### Calculated volume per atom, transverse speed of sound and shear modulus for crystals of three elements

This table covers 8 crystals of three elements. The columns give volume per atom, transverse speed of sound and shear modulus, calculated with PBE using GPAW.

| crystal | volume per atom (Å³) | transverse speed of sound (km/s) | shear modulus (GPa) |
|---|---|---|---|
| InTlTe2 (I4/mcm) | 34.338 | 1.3 | 10.9 |
| GaCuSi (half-Heusler) | 16.573 | 1.6 | 13.6 |
| Y2ZnSe4 (spinel) | 27.238 | 2.2 | 23.4 |
| CaMgH4 (P2_1/m) | 10.718 | 3.9 | 26.7 |
| In2AsP (P3m1) | 27.837 | 2.3 | 27.4 |
| Si2Ge5C (P-42m) | 19.784 | 3.5 | 55.4 |
| CaNb2O6 (Fm-3m) | 13.712 | 4.8 | 99.8 |
| SiGeO4 (Cmmm) | 8.927 | 5.6 | 160.2 |

Of all entries, InTlTe2 has the largest volume per atom (34.338 Å³). SiGeO4 has the smallest (8.927 Å³). As a tendency, a higher transverse speed of sound goes with a smaller volume per atom. In2AsP and GaCuSi go against the tendency. The transverse speed of sound is higher for In2AsP, at 2.3 km/s against 1.6 km/s. Its volume per atom is still larger, at 27.837 Å³ against 16.573 Å³.

With PBE, calculated volumes are usually a little too large. The densities are correspondingly a little too low.